A look at lattice parameter a, density and Fermi velocity in crystals with the half-Heusler structure that contain antimony

The table below gathers 15 crystals with the half-Heusler structure that contain antimony and gives their lattice parameter a, density and Fermi velocity, all calculated with PBE in CP2K.

| crystal | a (Å) | density (g/cm³) | mean Fermi velocity (×10⁵ m/s) |
|---|---|---|---|
| MnPtSb | 6.2772 | 9.984 | 6.6 |
| MnCuSb | 6.1471 | 6.870 | 6.0 |
| MnNiSb | 5.9514 | 7.417 | 7.2 |
| HfRuSb | 6.3847 | 10.242 | 4.1 |
| HfRhSb | 6.4262 | 10.091 | 1.9 |
| CdCuSb | 6.4168 | 7.484 | 8.5 |
| MgCuSb | 6.3173 | 5.522 | 6.9 |
| CuPtSb | 6.1865 | 10.671 | 7.7 |
| TiNiSb | 5.9712 | 7.123 | 2.4 |
| MnPdSb | 6.2686 | 7.634 | 7.5 |
| MgPtSb | 6.3937 | 8.670 | 7.7 |
| HfZnSb | 6.6809 | 8.144 | 3.2 |
| MnIrSb | 6.1527 | 10.521 | 4.2 |
| HfCuSb | 6.4636 | 8.948 | 2.6 |
| HfCoSb | 6.2927 | 9.575 | 1.5 |

HfCoSb has the lowest Fermi velocity in the table (1.5 ×10⁵ m/s), and CdCuSb the highest (8.5 ×10⁵ m/s). The Fermi velocity and the lattice parameter a show no clear connection in this table.

In the series MnNiSb 7.2 ×10⁵ m/s, MnPdSb 7.5 ×10⁵ m/s, MnPtSb 6.6 ×10⁵ m/s, one element moves down its group, but the Fermi velocity does not follow a single direction. The 5 crystals in the table that contain hafnium have a mean Fermi velocity of 2.7 ×10⁵ m/s, compared with 6.5 ×10⁵ m/s for the rest.